Data: volume per atom and band gap of 13 crystals of two elements, each value calculated in the unnamed code with PBE0.

| crystal | structure | volume per atom (Å³) | band gap (eV) |
|---|---|---|---|
| CaF2 | fluorite | 13.58 | 10.1 |
| KCl | CsCl type | 27.73 | 6.9 |
| KCl | zinc blende | 43.14 | 6.8 |
| KBr | rock salt | 36.95 | 6.2 |
| CaO | rock salt | 13.78 | 6.0 |
| AlN | zinc blende | 10.40 | 5.3 |
| CdS | zinc blende | 25.49 | 2.8 |
| CdTe | zinc blende | 35.28 | 2.2 |
| InP | zinc blende | 25.67 | 2.1 |
| CdSe | zinc blende | 28.87 | 2.1 |
| GaF | CsCl type | 15.90 | 1.4 |
| TiS2 | CdI2 type | 19.27 | 1.2 |
| YSb | rock salt | 29.65 | 0.0 |

In this table, the volume per atom and the band gap show no clear relation. Series with one element going down a group: CdS 25.49 Å³, CdSe 28.87 Å³, CdTe 35.28 Å³. The volume per atom rises throughout.